Density, mean nearest-neighbour distance, Young's modulus and transverse speed of sound in crystals of space group I4/mmm that contain silicon

This table holds density, mean nearest-neighbour distance, Young's modulus and transverse speed of sound of 12 crystals of space group I4/mmm that contain silicon. Each value is a PET-OMat-S result from UPET.

<table>
<tr><th>crystal</th><th>density (g/cm³)</th><th>mean nearest-neighbour distance (Å)</th><th>Young's modulus (GPa)</th><th>transverse speed of sound (km/s)</th></tr>
<tr><td>W2MoSi6</td><td>8.550</td><td>2.607</td><td>386</td><td>4.342</td></tr>
<tr><td>Co3Pt2Si10</td><td>6.658</td><td>2.346</td><td>132</td><td>2.712</td></tr>
<tr><td>ZrCo2Si2</td><td>6.496</td><td>2.374</td><td>249</td><td>3.900</td></tr>
<tr><td>ZrCu2Si2</td><td>6.299</td><td>2.435</td><td>181</td><td>3.344</td></tr>
<tr><td>Pd3Ru2Si10</td><td>5.617</td><td>2.461</td><td>34</td><td>1.439</td></tr>
<tr><td>NbSi2</td><td>5.546</td><td>2.683</td><td>250</td><td>4.272</td></tr>
<tr><td>CoSi2</td><td>5.275</td><td>2.365</td><td>125</td><td>2.932</td></tr>
<tr><td>Ni2Mo3Si10</td><td>5.184</td><td>2.417</td><td>242</td><td>4.321</td></tr>
<tr><td>CrSi2</td><td>5.004</td><td>2.468</td><td>380</td><td>5.683</td></tr>
<tr><td>Co3Ni2Si10</td><td>4.934</td><td>2.314</td><td>145</td><td>3.303</td></tr>
<tr><td>CoNi4Si10</td><td>4.835</td><td>2.328</td><td>121</td><td>3.031</td></tr>
<tr><td>Ti2NiSi6</td><td>3.896</td><td>2.452</td><td>207</td><td>4.652</td></tr>
</table>

- The Young's modulus ranges from 34 GPa for Pd3Ru2Si10 to 386 GPa for W2MoSi6.
- Crystals with a higher transverse speed of sound mostly have a higher Young's modulus as well.
- Ti2NiSi6 and NbSi2 go against this. Ti2NiSi6 has the higher transverse speed of sound (4.652 km/s against 4.272 km/s), yet its Young's modulus is lower: 207 GPa against 250 GPa.
- Compare W2MoSi6 (transverse speed of sound 4.342 km/s, Young's modulus 386 GPa) with Ni2Mo3Si10 (transverse speed of sound 4.321 km/s, Young's modulus 242 GPa). Close in the first, clearly apart in the second.